Computed elastic constant C11, longitudinal speed of sound and volume per atom for crystals that contain nitrogen

Calculations with SevenNet-0, carried out in SevenNet, provided the elastic constant C11, longitudinal speed of sound and volume per atom of the 8 crystals that contain nitrogen given in the table.

| crystal | structure | C11 (GPa) | longitudinal speed of sound (km/s) | volume per atom (Å³) |
|---|---|---|---|---|
| MgSc4ZnN4F4 | F-43m | 135 | 6.353 | 13.49 |
| Hf3Ge3N8 | R3 | 199 | 5.295 | 13.68 |
| Hf2AlN | R-3m | 226 | 4.628 | 15.93 |
| CrInCN | P4/mmm | 296 | 6.445 | 11.74 |
| AlN | rock salt | 342 | 10.774 | 8.39 |
| Al2GaN3 | P3m1 | 360 | 8.810 | 11.00 |
| TaNbN | P3m1 | 360 | 5.587 | 13.74 |
| TiNbN2 | P-6m2 | 521 | 8.727 | 10.49 |

Where the longitudinal speed of sound is higher, the volume per atom is mostly smaller. Counter to this tendency, the volume per atom of Al2GaN3 (11.00 Å³) is larger than that of TiNbN2 (10.49 Å³), even though the longitudinal speed of sound of Al2GaN3 is higher (8.810 km/s vs 8.727 km/s).